## Volume per atom and bulk modulus of crystals of three elements

This data set contains 19 crystals of three elements. For each, UPET with PET-MAD-S 1.6 provides the calculated volume per atom and bulk modulus.

| crystal | structure | volume per atom (Å³) | bulk modulus (GPa) |
|---|---|---|---|
| KTlTe | Pnma | 37.93 | 9.0 |
| Rb4PBr | P-6m2 | 37.66 | 12.5 |
| K8SbP5 | Amm2 | 31.43 | 20.1 |
| CaSnSe2 | P4/mmm | 26.84 | 52.2 |
| Zn3CdSe4 | P-43m | 24.17 | 57.0 |
| LaSiGe | P2/c | 22.50 | 63.8 |
| La5SbN4 | C2/m | 22.20 | 72.2 |
| HfWO5 | Pc | 13.64 | 96.4 |
| GaPd3Pb2 | R-3m | 18.94 | 100.5 |
| Zr3Nb3Ga2 | Pmm2 | 19.01 | 106.1 |
| ZrAlAu | Imma | 17.92 | 123.5 |
| Y5GaN6 | P3m1 | 16.31 | 126.8 |
| TiVSi4 | C2/m | 13.36 | 144.3 |
| TiWGe2 | Pmm2 | 15.66 | 149.0 |
| Zr3WSi4 | Pm | 16.48 | 158.1 |
| MoSiAs | P4/nmm | 15.11 | 160.8 |
| Ti5WC3 | Cm | 12.94 | 168.7 |
| PdPtSi | Amm2 | 14.40 | 186.1 |
| RuWO4 | Cmmm | 10.89 | 234.1 |

The bulk modulus ranges from 9.0 GPa for KTlTe to 234.1 GPa for RuWO4. As a rule, though not without exceptions, the bulk modulus is lower where the volume per atom is larger. The tendency does not hold for Zr3WSi4 and HfWO5. Although Zr3WSi4 has a larger volume per atom (16.48 Å³, against 13.64 Å³ for HfWO5), its bulk modulus of 158.1 GPa is higher than the 96.4 GPa of HfWO5.